The following table gathers calculated Debye temperature and bulk modulus for 11 crystals of two elements. The calculations were performed in VASP 6.6.1 at the r2SCAN level.

| crystal | elastic Debye temperature (K) | bulk modulus (GPa) |
|---|---|---|
| NiPd (P4/mmm) | 383.82 | 197.83 |
| SiO2 (Pa-3) | 1244.29 | 350.53 |
| SnSe (rock salt) | 253.07 | 53.69 |
| GeSn (zinc blende) | 275.03 | 55.50 |
| SO3 (R-3c) | 1204.22 | 202.07 |
| Mg3Bi2 (P-3m1) | 187.57 | 41.36 |
| HgTe (P3_121) | 111.79 | 13.90 |
| HgS (P6_3mc) | 158.84 | 57.64 |
| Ta2C (CdI2 type) | 436.81 | 271.60 |
| Si3Sb4 (P-43m) | 258.01 | 47.25 |
| Ag2Te (P2_1/c) | 162.85 | 58.22 |

In most cases, the crystal with the higher Debye temperature of a given pair is also the one with the higher bulk modulus. Compare Si3Sb4 with HgS: the Debye temperature is higher for Si3Sb4 (258.01 K, against 158.84 K), whereas the bulk modulus is lower (47.25 GPa, against 57.64 GPa). The Debye temperature ranges from 111.79 K for HgTe to 1244.29 K for SiO2.